# Calculated density and volume per atom of crystals that contain thorium

The table gives the density and volume per atom of 9 crystals that contain thorium, all of which I computed at the LDA level using VASP 6.6.1.

| crystal | density (g/cm³) | volume per atom (Å³) |
|---|---|---|
| ThSi2 (I4/mmm) | 8.1 | 19.6 |
| Th2SeN2 (I4/mmm) | 9.7 | 19.5 |
| Th2AsIO2 (P4mm) | 9.5 | 20.3 |
| ThO2 (I4_1/amd) | 7.6 | 19.2 |
| ThRu2 (cubic Laves) | 13.5 | 17.8 |
| ThPt2 (cubic Laves) | 18.1 | 19.0 |
| ThPt2Si2 (I4/mmm) | 12.9 | 17.4 |
| ThLuAl6 (P-6m2) | 6.1 | 19.3 |
| ThY3N4 (Pm-3m) | 7.8 | 14.8 |

Of all entries, ThPt2 has the highest density (18.1 g/cm³) and ThLuAl6 the lowest (6.1 g/cm³). Sorting the crystals by density reveals no clear pattern in the volume per atom. Density is the mean atomic mass divided by the volume per atom. With the mass in u and the volume in Å³, multiplying by 1.6605 gives the density in g/cm³.

Measured volumes are usually slightly larger than those from LDA, so measured densities are usually slightly lower.